Below are 18 films that contain antimony with their mean nearest-neighbour distance, band gap and surface energy. We computed them with PBEsol, using VASP.

```
crystal            crystal structure    film  mean nearest-neighbour distance (Å)  band gap (eV)  surface energy (J/m²)
Al5SbAs2P2(010)                 Imm2   4.0 Å                                2.379          1.217                    0.7
BiSb(11-20)                      R3m   4.4 Å                                2.966          0.000                    0.3
ZnSb2O6(001)                P4_2/mnm   4.7 Å                                1.899          0.975                    2.2
GaIn2SbAs2(11-20)               P3m1   4.3 Å                                2.544          1.335                    0.4
OsSb2(100)                      Pnnm   6.0 Å                                2.543          0.000                    2.1
GaInSb2(11-20)                  P3m1   8.9 Å                                2.682          0.902                    0.4
SnSb(100)                      I-4m2  14.9 Å                                3.019          0.000                    0.4
Ga2InSb3(100)                  I-4m2   6.6 Å                                2.690          0.000                    0.5
Al2CdSnSb4(010)                   Cm   6.7 Å                                2.698          0.000                    0.5
NaSbTeSe(11-20)                  R3m  10.6 Å                                2.799          0.811                    0.4
LiSbTe2(10-10)                 P-3m1  14.8 Å                                2.889          0.796                    0.3
SrCuSb(11-20)               P6_3/mmc   6.7 Å                                2.739          0.299                    0.9
BiSb3(11-20)                     R3m   4.4 Å                                2.912          0.000                    0.3
LuNiSb(110)             half-Heusler   8.7 Å                                2.592          0.000                    1.5
CeZnSbO(100)                  P4/nmm   8.2 Å                                2.417          0.000                    0.8
GaSb(110)                zinc blende   8.6 Å                                2.639          0.485                    0.6
Ni2PdSb4(001)                   C2/m  10.6 Å                                2.553          0.000                    0.6
VGaSb(0001)                   P3_112   4.6 Å                                2.514          0.000                    0.9
```

Crystals with a higher surface energy mostly have a smaller mean nearest-neighbour distance. SrCuSb(11-20) and GaIn2SbAs2(11-20) break the trend. With 0.9 J/m², the surface energy of SrCuSb(11-20) is higher than the 0.4 J/m² of GaIn2SbAs2(11-20). The mean nearest-neighbour distance of SrCuSb(11-20) is larger, though: 2.739 Å against 2.544 Å. In mean nearest-neighbour distance, ZnSb2O6(001) sits at the bottom with 1.899 Å. SnSb(100) sits at the top with 3.019 Å.